# Calculated volume per atom and Debye temperature for crystals that contain yttrium

The table lists volume per atom and Debye temperature for 15 crystals that contain yttrium, calculated with PET-OMAD-S in UPET 0.3.1.

| crystal | structure | volume per atom (Å³) | elastic Debye temperature (K) |
|---|---|---|---|
| La2Y2Si3 | P-6m2 | 30.5 | 176.8 |
| YCd | CsCl type | 25.1 | 216.2 |
| YPtBi | half-Heusler | 24.5 | 229.8 |
| Na3Lu2YS6 | C2/m | 21.5 | 278.9 |
| Y3ScCu4 | Im-3m | 19.2 | 297.3 |
| Na3YIn2S6 | C2/m | 21.3 | 329.3 |
| YNi2 | cubic Laves | 14.7 | 353.5 |
| YScTa2O8 | P2 | 12.0 | 369.2 |
| Y3ScS4 | Pm-3m | 19.6 | 377.6 |
| YMg2PC | P4mm | 17.8 | 489.9 |
| Y2Si2O7 | C2/m | 13.0 | 544.1 |
| Y3Al3In2N8 | Cm | 11.7 | 563.8 |
| YCo2B2 | I4/mmm | 11.4 | 585.9 |
| Y9Sc2InN12 | C2/m | 13.6 | 608.1 |
| YSc2Al3N6 | P3m1 | 10.2 | 844.1 |

Debye temperature ranges from 176.8 K for La2Y2Si3 to 844.1 K for YSc2Al3N6. Crystals with a larger volume per atom mostly have a lower Debye temperature. The tendency does not hold for Y3ScS4 compared with YNi2. Although the volume per atom of Y3ScS4 is larger (19.6 Å³ against 14.7 Å³), its Debye temperature, 377.6 K, is higher than the 353.5 K of YNi2. YMg2PC and YScTa2O8 also run counter to the tendency. Of the two, YMg2PC has the larger volume per atom (17.8 Å³ versus 12.0 Å³), while its Debye temperature is higher (489.9 K versus 369.2 K). Of the crystals in the table, 3 contain nitrogen. Their mean Debye temperature is 672.0 K, compared with 354.0 K for the others.